## Computed mean nearest-neighbour distance, density, effective electron mass and band gap for crystals that contain indium

Calculations with r2SCAN+D3(BJ)-ATM in the unnamed code yield the mean nearest-neighbour distance, density, effective electron mass and band gap of the 8 crystals that contain indium in the table.

```
crystal          structure  mean nearest-neighbour distance (Å)  density (g/cm³)  electron mass (mₑ)  band gap (eV)
AlInO3                 R3c                                1.926            6.239               0.317          3.166
In2SeS              Pmn2_1                                2.566            5.543               0.287          1.382
Sc3Al3GaIn4BN12         P3                                1.913            5.112               0.219          1.701
Ga3In5Te2Se2S4        P3m1                                2.571            4.973               0.179          0.351
Al5GaIn2As8          I-4m2                                2.477            4.494               0.140          1.430
In4AsP3               P3m1                                2.561            4.983               0.065          0.806
AlGa5In2As8          I-4m2                                2.477            5.241               0.054          0.768
Ga3InAs4             P-43m                                2.478            5.428               0.042          0.637
```

A larger effective electron mass mostly goes with a larger band gap. The tendency does not hold for Ga3In5Te2Se2S4 and In4AsP3: the effective electron mass of Ga3In5Te2Se2S4 is larger (0.179 mₑ against 0.065 mₑ), but its band gap, 0.351 eV, is smaller than that of In4AsP3, 0.806 eV.